Crystals that contain sulfur and their density and mean nearest-neighbour distance

We calculated the density and mean nearest-neighbour distance of 10 crystals that contain sulfur with optB88-vdW in CP2K. The results are collected in the table below.

\begin{tabular}{lrrr}
\hline
crystal & structure & density (g/cm³) & mean nearest-neighbour distance (Å) \\
\hline
SO2 & Aea2 & 2.1 & 1.4586 \\
CuBS2 & Amm2 & 3.6 & 1.9515 \\
ZrS2 & CdI2 type & 3.8 & 2.5793 \\
NbS2 & R3m & 4.4 & 2.4878 \\
NbInS4 & R-3m & 4.5 & 2.5848 \\
GeSeS & P2/m & 4.6 & 2.5140 \\
HgSnS2 & P-6m2 & 5.1 & 2.6089 \\
Cs2Pt3S4 & Fmmm & 6.7 & 2.6725 \\
Mo2Te3S & P3m1 & 6.8 & 2.6608 \\
PbS & rock salt & 7.1 & 3.0385 \\
\hline
\end{tabular}

Of all crystals in the table, PbS has the largest mean nearest-neighbour distance and SO2 the smallest. The table shows a tendency for the mean nearest-neighbour distance to increase with the density. Some crystals do not fit this tendency. Compare NbS2 and ZrS2. NbS2 has the higher density, 4.4 g/cm³ against 3.8 g/cm³. Its mean nearest-neighbour distance, however, is smaller: 2.4878 Å against 2.5793 Å.